# Table of outward shift of the neighbours and maximum shift of a host atom for point defects in crystals that contain silicon

What follows is a table of outward shift of the neighbours and maximum shift of a host atom for 15 point defects in crystals that contain silicon, computed with tblite at the GFN1-xTB level.

```
crystal    crystal structure                                                                                     defect  mean outward shift of neighbours (Å)  max. shift of a host atom (Å)
Si2Sn                   P3m1                                Sn-on-Si antisite (next to 1 Si and 3 Sn), cell of 24 atoms                                  0.24                           0.43
Si3Sn                  P-4m2                                         Sn-on-Si antisite (next to 4 Si), cell of 32 atoms                                  0.22                           0.22
Si7Sn                  P-4m2                                          Sn-on-Si antisite (site 2 of 4), cell of 32 atoms                                  0.21                           0.44
Si3Ge6Sn                 R3m                                          Sn-on-Ge antisite (site 6 of 6), cell of 30 atoms                                  0.15                           0.19
Si2Ge3Sn                Imm2                                       Ge vacancy (next to 2 Ge and 2 Si), cell of 29 atoms                                  0.10                           0.44
Co4Si3Ge                  R3                          Si-on-Co antisite (next to 6 Co, 1 Ge and 6 Si), cell of 32 atoms                                  0.03                           0.16
SiGe5                     R3                                          Si-on-Ge antisite (site 5 of 6), cell of 24 atoms                                 −0.02                           0.04
SiGe2                   P3m1       Si vacancy (site 2 of 2), +4.5% biaxial strain in the (0001) plane, cell of 23 atoms                                 −0.03                           0.09
SiGe                      Pm                                          Si-on-Ge antisite (site 8 of 8), cell of 32 atoms                                 −0.05                           0.05
SiGe3                   P3m1                                                 Ge vacancy (site 2 of 6), cell of 31 atoms                                 −0.11                           0.12
Si7Ge8Sn                  Cm                                                 Si vacancy (site 5 of 7), cell of 31 atoms                                 −0.12                           0.17
Si5Ge7Sn2               Imm2                                                        Si-on-Sn antisite, cell of 28 atoms                                 −0.18                           0.20
Si5SnC6                 P3m1                                                  C vacancy (site 6 of 6), cell of 35 atoms                                 −0.19                           0.59
Si3C                   P-4m2  C-on-Si antisite (next to 2 C), +1.2% biaxial strain in the (001) plane, cell of 32 atoms                                 −0.33                           0.34
Si4Ge5Sn                 R3m                                                 Ge vacancy (site 3 of 5), cell of 29 atoms                                 −0.51                           2.02
```

There is no evident connection between the maximum shift of a host atom and the outward shift of the neighbours of the crystals listed here. The outward shift of the neighbours ranges from −0.51 Å for the Ge vacancy in Si4Ge5Sn up to 0.24 Å for the Sn-on-Si antisite in Si2Sn.